**Work function and density of states near the Fermi level of films that contain aluminium**

For 7 films that contain aluminium I give here the work function and density of states near the Fermi level. The values come from my own calculations with PBEsol, run in GPAW.

| crystal | crystal structure | film | work function (eV) | DOS within 0.2 eV of the Fermi level (states/eV per atom) |
|---|---|---|---|---|
| Sr5Al3Ga5In2(11-20) | – | 11 Å, In at the surface | 3.842 | 0.80 |
| TaAlCuIr(110) | – | 8 Å, Ta at the surface | 4.412 | 0.65 |
| TiTaAl6(010) | C2/m | 9.5 Å | 4.425 | 0.59 |
| AlNi(100) | C2/m | 16.0 Å | 4.535 | 0.58 |
| Al2Ni(11-20) | CdI2 type | 7.0 Å | 4.318 | 0.58 |
| Ta2AlGa4In(100) | – | 8 Å, In at the surface | 4.460 | 0.54 |
| AlAuTe2(11-20) | R3m | 6.7 Å | 4.811 | 0.28 |

I see a general tendency for the work function to be smaller in crystals whose density of states near the Fermi level is higher. The tendency does not hold for TiTaAl6(010) and Al2Ni(11-20): with 0.59 states/eV per atom the density of states near the Fermi level of TiTaAl6(010) is higher than the 0.58 states/eV per atom of Al2Ni(11-20), while the work function of TiTaAl6(010), 4.425 eV, is larger than that of Al2Ni(11-20), 4.318 eV. The density of states near the Fermi level ranges from 0.28 states/eV per atom for AlAuTe2(11-20) to 0.80 states/eV per atom for Sr5Al3Ga5In2(11-20).